Density and band gap across crystals of space group P4mm that contain oxygen

The table lists the density and band gap of 13 crystals of space group P4mm that contain oxygen, all calculated with PBE in GPAW.

\begin{tabular}{lrr}
\hline
crystal & density (g/cm³) & band gap (eV) \\
\hline
HfPbO3 & 9.8 & 2.2 \\
ZrNbPb2O6 & 8.0 & 0.0 \\
TaInAg2O5 & 7.3 & 0.0 \\
Ba2HfTiO6 & 7.0 & 2.4 \\
VInAg2O5 & 6.1 & 0.0 \\
SrZrO3 & 5.2 & 3.4 \\
TaNbAs2O10 & 5.2 & 3.3 \\
SrTiO3 & 4.9 & 1.9 \\
TiGeO3 & 4.2 & 1.7 \\
CaZrO3 & 4.1 & 3.6 \\
CrMoO6 & 3.4 & 0.0 \\
KTiO3 & 2.9 & 0.0 \\
LiTiO3 & 2.9 & 0.0 \\
\hline
\end{tabular}

The density and the band gap show no clear relation in this table.